Density of states near the Fermi level and work function in a set of films with (111) faces

What follows is a table of 6 films with (111) faces with their density of states near the Fermi level and work function. None of the values is measured. All were calculated at the optB88-vdW level using VASP. The crystal structures were relaxed beforehand with PBEsol.

| crystal | crystal structure | film | DOS within 0.2 eV of the Fermi level (states/eV per atom) | work function (eV) |
|---|---|---|---|---|
| Nb(111) | bcc | 9.4 Å | 1.38 | 4.06 |
| Ru(111) | fcc | 19.6 Å | 1.20 | 5.22 |
| NiW3(111) | Cu3Au type | 8.9 Å | 1.09 | 5.25 |
| Fe2Ni3Pt3(111) | – | 8 Å, Pt at the surface | 0.86 | 5.63 |
| CoSi2(111) | fluorite | 12.3 Å | 0.52 | 5.21 |
| NiSi2(111) | fluorite | 18.7 Å | 0.31 | 4.74 |

If we set the density of states near the Fermi level against the work function, no clear pattern emerges for these crystals. Of all the crystals listed, Fe2Ni3Pt3(111) has the largest work function (5.63 eV) and Nb(111) the smallest (4.06 eV).